### Calculated density of states near the Fermi level, lattice parameter a and band gap of crystals with the fluorite structure

We calculated the density of states near the Fermi level, lattice parameter a and band gap of 9 crystals with the fluorite structure with LAK, using VASP, and the results are given below. The mean atomic mass followed directly from the chemical formula.

```json
[
  {"crystal": "TiSi2", "DOS within 0.2 eV of the Fermi level (states/eV per atom)": 1.1, "a (Å)": 5.9719, "band gap (eV)": 0.0, "mean atomic mass (u)": 35},
  {"crystal": "RuSi2", "DOS within 0.2 eV of the Fermi level (states/eV per atom)": 0.7, "a (Å)": 5.6704, "band gap (eV)": 0.0, "mean atomic mass (u)": 52},
  {"crystal": "TiH2", "DOS within 0.2 eV of the Fermi level (states/eV per atom)": 0.6, "a (Å)": 4.4449, "band gap (eV)": 0.0, "mean atomic mass (u)": 17},
  {"crystal": "SbO2", "DOS within 0.2 eV of the Fermi level (states/eV per atom)": 0.5, "a (Å)": 5.2723, "band gap (eV)": 0.0, "mean atomic mass (u)": 51},
  {"crystal": "CaSi2", "DOS within 0.2 eV of the Fermi level (states/eV per atom)": 0.4, "a (Å)": 6.6618, "band gap (eV)": 0.0, "mean atomic mass (u)": 32},
  {"crystal": "CoSi2", "DOS within 0.2 eV of the Fermi level (states/eV per atom)": 0.3, "a (Å)": 5.3442, "band gap (eV)": 0.0, "mean atomic mass (u)": 38},
  {"crystal": "PtSn2", "DOS within 0.2 eV of the Fermi level (states/eV per atom)": 0.3, "a (Å)": 6.5518, "band gap (eV)": 0.0, "mean atomic mass (u)": 144},
  {"crystal": "PdSi2", "DOS within 0.2 eV of the Fermi level (states/eV per atom)": 0.3, "a (Å)": 5.8159, "band gap (eV)": 0.0, "mean atomic mass (u)": 54},
  {"crystal": "NiSi2", "DOS within 0.2 eV of the Fermi level (states/eV per atom)": 0.3, "a (Å)": 5.4195, "band gap (eV)": 0.0, "mean atomic mass (u)": 38}
]
```

The lattice parameter a and the mean atomic mass did not appear to be related in any clear way here.